The table below lists the mean nearest-neighbour distance, c-axis phonon-limited resistivity at 300 K and basal-plane Drude plasma energy of 19 crystals of space group P3m1. I calculated all values with PBEsol in the unnamed code. Some of these crystals exist only on paper, and calculations like mine do not show which of them can be made.

```
crystal,mean nearest-neighbour distance (Å),c-axis phonon-limited resistivity at 300 K (μΩ cm),basal-plane Drude plasma energy (eV)
Ti2AlAg,2.76,404,3.1
Pt2RhIr,2.68,21,7.3
CuAgRhIr,2.64,13,6.0
AlCuAg2,2.62,7,7.3
In3NiCu,2.62,9,6.1
PdTeSe,2.60,24,5.6
AlCuAg,2.59,6,7.4
Cu3AgPt2,2.59,4,7.5
Al2Cu3Ag,2.58,6,7.0
AlRu,2.57,51,4.5
Al3NiCuRu,2.51,17,5.3
Hf2NbC2N,2.24,45,5.1
VMoSiC,2.22,56,3.8
HfNbCN,2.22,16,2.8
Hf2TiCN2,2.20,21,6.5
HfTiCN,2.19,22,3.7
AlGa2AsN2,2.01,72,3.6
Al3PN2,1.97,56,3.2
TaSiC2,1.96,60,3.8
```

The c-axis phonon-limited resistivity at 300 K and the basal-plane Drude plasma energy tend to move in opposite directions: where the c-axis phonon-limited resistivity at 300 K is higher, the basal-plane Drude plasma energy is mostly lower. I note an exception in AlRu and HfNbCN: AlRu has the higher c-axis phonon-limited resistivity at 300 K (51 μΩ cm, against 16 μΩ cm for HfNbCN), while its basal-plane Drude plasma energy of 4.5 eV is higher than the 2.8 eV of HfNbCN. Split into two groups, the table gives a mean c-axis phonon-limited resistivity at 300 K of 149 μΩ cm for the 3 crystals that contain titanium and 29 μΩ cm for all others. Among these crystals, the c-axis phonon-limited resistivity at 300 K of Ti2AlAg is highest, at 404 μΩ cm, while that of Cu3AgPt2 is lowest, at 4 μΩ cm.